The table lists the band gap, electron affinity and ionisation energy of 9 films with (11-20) faces. All values were calculated with PBE in Quantum ESPRESSO. The geometries used here come from an earlier relaxation with r2SCAN.

```
crystal         crystal structure    film  band gap (eV)  electron affinity (eV)  ionisation energy (eV)
Cs2O(11-20)                  R-3m   4.1 Å            0.8                    1.30                   2.065
LaCuO2(11-20)                R-3m   7.6 Å            2.1                    1.53                   3.585
NaLaO2(11-20)                R-3m   7.2 Å            2.4                    1.33                   3.712
MgZnO2(11-20)               P-6m2   7.0 Å            1.4                    3.38                   4.763
AlTlAsP(11-20)               P3m1  12.3 Å            0.5                    4.25                   4.798
ZnSiN2(11-20)                P3m1   9.1 Å            1.1                    3.94                   5.040
CdHgSeS(11-20)                R3m   8.5 Å            1.0                    4.59                   5.619
NaBiF4(11-20)                R-3m   4.0 Å            4.5                    2.28                   6.734
CsAsF6(11-20)                 R-3  11.1 Å            5.7                    3.48                   9.167
```

The ionisation energy of CsAsF6(11-20) is the highest in this set, at 9.167 eV. At the other end, Cs2O(11-20) has an ionisation energy of 2.065 eV. The electron affinity generally increases with the ionisation energy. This holds for most, though not necessarily all, of the crystals. NaBiF4(11-20) and AlTlAsP(11-20) run against this trend. NaBiF4(11-20) has the higher ionisation energy (6.734 eV against 4.798 eV). Yet its electron affinity is smaller, at 2.28 eV against 4.25 eV. CsAsF6(11-20) and CdHgSeS(11-20) likewise depart from the tendency. Of the two, CsAsF6(11-20) has the higher ionisation energy (9.167 eV against 5.619 eV). Its electron affinity (3.48 eV) is still smaller than that of CdHgSeS(11-20) (4.59 eV).